# Crystals of space group R-3m and their longitudinal speed of sound, elastic constant C44 and mean nearest-neighbour distance

The longitudinal speed of sound, elastic constant C44 and mean nearest-neighbour distance were calculated for 9 crystals of space group R-3m. The method is PBE. The program is the unnamed code.

```
crystal	longitudinal speed of sound (km/s)	C44 (GPa)	mean nearest-neighbour distance (Å)
CsS2O6	6.51	36.35	1.8497
Al4CuIr	5.28	42.54	2.5304
Ni3Ru	6.06	94.20	2.5172
Cr7W6	5.54	98.19	2.5303
RuMoN2	6.72	102.03	2.1507
Sc4GaN5	8.68	102.56	2.2262
B6Sb	8.95	131.54	1.8176
Si3Ge3N8	9.96	176.12	1.8496
ZrMoN2	7.37	191.65	2.2272
```

The mean nearest-neighbour distance and the longitudinal speed of sound tend to move in opposite directions. A larger mean nearest-neighbour distance mostly goes with a lower longitudinal speed of sound. Compare Sc4GaN5 and CsS2O6. Sc4GaN5 has a larger mean nearest-neighbour distance, 2.2262 Å against 1.8497 Å. Yet its longitudinal speed of sound is higher, 8.68 km/s against 6.51 km/s. The mean nearest-neighbour distance ranges from 1.8176 Å for B6Sb to 2.5304 Å for Al4CuIr. CsS2O6 and Si3Ge3N8 are close in mean nearest-neighbour distance (1.8497 Å and 1.8496 Å). They are far apart in longitudinal speed of sound (6.51 km/s and 9.96 km/s).